Crystals of space group Cmmm and their maximum zone-centre phonon frequency without LO shift and Debye temperature

For 10 crystals of space group Cmmm we compute the maximum zone-centre phonon frequency without LO shift and Debye temperature with PBEsol, using the unnamed plane-wave code, and collect the results in the table below.

| crystal | max. phonon at Γ, no LO shift (cm⁻¹) | elastic Debye temperature (K) |
|---|---|---|
| Mo5B6 | 783 | 760.56 |
| ThTiB4 | 851 | 706.57 |
| Y3TiN4 | 627 | 681.61 |
| TiNbAl6 | 380 | 660.58 |
| Zr3HfN4 | 518 | 615.40 |
| TiAl6W | 403 | 586.64 |
| ZrHf3N4 | 536 | 533.15 |
| V5Sn | 336 | 439.78 |
| TiMo | 236 | 346.60 |
| AgMo3 | 254 | 295.52 |

Among these crystals, ThTiB4 has the highest maximum zone-centre phonon frequency without LO shift, 851 cm⁻¹, and TiMo the lowest, 236 cm⁻¹. The Debye temperature and the maximum zone-centre phonon frequency without LO shift largely move together: where the Debye temperature is higher, the maximum zone-centre phonon frequency without LO shift is usually higher too. Compare TiNbAl6 with ZrHf3N4. The Debye temperature of TiNbAl6 is higher (660.58 K against 533.15 K), while its maximum zone-centre phonon frequency without LO shift is lower (380 cm⁻¹ against 536 cm⁻¹).